Bulk modulus and maximum zone-centre phonon frequency without LO shift computed for a set of crystals that contain gallium

Calculations with SevenNet-l3i5 in SevenNet gave the bulk modulus and maximum zone-centre phonon frequency without LO shift of the 13 crystals that contain gallium listed here.

| crystal | structure | bulk modulus (GPa) | max. phonon at Γ, no LO shift (cm⁻¹) |
|---|---|---|---|
| Ga3SbAsP | P3m1 | 60 | 317.64 |
| Cs4NbGaBr12 | R-3m | 7 | 228.98 |
| Ga2InSbN4 | P-42m | 145 | 586.41 |
| CsRbGa6 | Cm | 28 | 193.08 |
| Ga2InSb3 | Cmc2_1 | 33 | 179.98 |
| Y3GaInN5 | R3m | 180 | 581.72 |
| Ga5AsP4 | Imm2 | 70 | 328.03 |
| GaHgSbS | R3m | 35 | 274.32 |
| GaInCu2O4 | P-3m1 | 140 | 692.45 |
| GdGaO3 | R3c | 130 | 643.52 |
| Al2Ga3As2P3 | Imm2 | 72 | 407.30 |
| Ga5AsP4 | Cm | 69 | 329.58 |
| Lu3GaInN5 | R3m | 192 | 604.64 |

At 692.45 cm⁻¹, GaInCu2O4 showed the highest maximum zone-centre phonon frequency without LO shift of the table. Ga2InSb3 showed the lowest maximum zone-centre phonon frequency without LO shift, at 179.98 cm⁻¹. As a tendency, the maximum zone-centre phonon frequency without LO shift was higher for crystals with a higher bulk modulus.

Against this tendency, the maximum zone-centre phonon frequency without LO shift of Y3GaInN5 (581.72 cm⁻¹) was lower than that of GdGaO3 (643.52 cm⁻¹), even though its bulk modulus was higher (180 GPa against 130 GPa). Ga2InSb3 also departed from the tendency when compared with Cs4NbGaBr12. Its bulk modulus was higher (33 GPa against 7 GPa), but its maximum zone-centre phonon frequency without LO shift was lower (179.98 cm⁻¹ against 228.98 cm⁻¹). Of the entries, 3 contain nitrogen. Their mean maximum zone-centre phonon frequency without LO shift was 590.92 cm⁻¹, compared with 359.49 cm⁻¹ for the others.